## Calculated densities of states near the Fermi level of crystals of space group Immm

The table lists the densities of states near the Fermi level of 15 crystals of space group Immm, calculated with PBEsol in FLEUR MaX-R8.1. The structures used here were first relaxed with r2SCAN. Mean atomic mass: from the formula, not computed.

```
crystal,mean atomic mass (u),DOS within 0.2 eV of the Fermi level (states/eV per atom)
Hf2AlSi2,88.0,0.41
NbPd2,101.9,0.63
Ti2MoN3,39.0,0.45
CuPd3Sn2,103.4,0.40
Sr3Al2Si2,53.3,0.31
Pt2Mo,162.0,0.63
CuAg3Sn2,104.1,0.34
HgPb2Te3,166.3,0.33
Ti3V2N5,31.6,0.63
ZrNb2CN2,52.8,0.35
Hf3V2N5,70.7,0.54
Nb3CN2,53.1,0.37
CuAgAu2Sn2,133.8,0.34
Pd2Pt4Si2Ge,124.7,0.29
TaPd2,131.3,0.59
```

In this set, the mean atomic mass is no guide to the density of states near the Fermi level. CuAgAu2Sn2 (133.8 u) and TaPd2 (131.3 u) match in mean atomic mass. Their density of states near the Fermi level differs: 0.34 states/eV per atom for CuAgAu2Sn2, 0.59 states/eV per atom for TaPd2.